**Calculated band gap, electron affinity and ionisation energy for films that contain strontium**

The 17 films that contain strontium in the following table were each treated with PBEsol in VASP, and the table shows the calculated band gap, electron affinity and ionisation energy.

```
crystal	crystal structure	film	band gap (eV)	electron affinity (eV)	ionisation energy (eV)
Sr2PdO3(001)	–	13 Å, Sr at the surface	0.25	2.56	2.81
SrCa3O4(11-20)	R-3m	5.2 Å	1.41	1.78	3.18
BaSrCuO3(010)	Imm2	8.1 Å	0.66	2.74	3.39
Sr3As4(010)	Fdd2	13.3 Å	0.63	2.78	3.41
SrCaAl4Si4(11-20)	–	8 Å, Sr at the surface	0.21	3.24	3.46
Ra4Ba6Sr5S15(100)	–	11 Å, Ra at the surface	1.72	1.90	3.62
SrO(001)	rock salt	15.4 Å	2.59	1.05	3.64
SrCuSb(11-20)	P6_3/mmc	8.9 Å	0.79	2.90	3.69
SrTe(110)	rock salt	11.7 Å	1.33	2.71	4.04
SrZn2Sb2(11-20)	P-3m1	4.5 Å	1.20	3.07	4.27
SrMgSe2(110)	P4/mmm	8.9 Å	0.94	3.60	4.54
SrCaCd4Sb4(010)	C2/m	4.7 Å	1.30	3.26	4.57
BaSrSnO4(001)	–	13 Å, Sr at the surface	2.61	1.97	4.58
Sr2Ca2H7Br(010)	–	14 Å, Br at the surface	2.97	2.82	5.78
CsSrBr3(001)	Pnma	16.2 Å	4.17	2.36	6.53
SrCdF4(11-20)	R-3m	4.0 Å	4.45	2.67	7.12
SrF2(001)	Pnma	3.7 Å	7.00	1.57	8.57
```

The highest ionisation energy here is that of SrF2(001), 8.57 eV, and the lowest is found for Sr2PdO3(001), 2.81 eV. If the crystals are compared in pairs, the one with the higher ionisation energy usually also has the larger band gap.

SrCuSb(11-20) and SrCa3O4(11-20) go against this tendency. The ionisation energy is higher for SrCuSb(11-20) (3.69 eV) than for SrCa3O4(11-20) (3.18 eV), whereas the band gap of SrCuSb(11-20), 0.79 eV, is smaller than that of SrCa3O4(11-20), 1.41 eV. A further exception is SrMgSe2(110) compared with Ra4Ba6Sr5S15(100): SrMgSe2(110) has the higher ionisation energy (4.54 eV against 3.62 eV), yet its band gap is smaller (0.94 eV against 1.72 eV). The 5 crystals that contain oxygen have a mean ionisation energy of 3.52 eV, compared with 4.97 eV for the others.